**Computed density and transverse speed of sound of crystals that contain silicon**

The table below lists the density and transverse speed of sound of 8 crystals that contain silicon, calculated with SevenNet-l3i5 in SevenNet. Mean atomic masses are listed for reference. They follow from the formulas rather than from the calculations.

```
crystal       structure  mean atomic mass (u)  density (g/cm³)  transverse speed of sound (km/s)
HfNiRuSi2          Cccm                    79            8.904                               2.2
Cr3Si             Fm-3m                    46            6.569                               2.9
Mg4Zr2SiGeN8         P1                    31            3.890                               3.8
Ti2SiGeO8          Immm                    27            4.589                               5.1
ZrHf3Si8           Amm2                    71            7.131                               3.1
TiV3Co3PdSi4         Pm                    50            6.411                               3.1
Hf2Co4SiGe3        Amm2                    84            9.734                               2.0
SiGeSnO6             P1                    35            3.841                               2.3
```

Of the crystals in the table, Ti2SiGeO8 has the highest transverse speed of sound, at 5.1 km/s, and Hf2Co4SiGe3 has the lowest, at 2.0 km/s. The transverse speed of sound and the mean atomic mass largely move against each other, and a lower mean atomic mass is found mostly among the crystals whose transverse speed of sound is higher.

Not every pair follows it, however. For ZrHf3Si8 the transverse speed of sound is 3.1 km/s and for SiGeSnO6 it is 2.3 km/s, so ZrHf3Si8 has the higher transverse speed of sound, but its mean atomic mass of 71 u is higher than the 35 u found for SiGeSnO6. The 3 crystals that contain hafnium have a mean transverse speed of sound of 2.4 km/s, while the remaining ones average 3.4 km/s.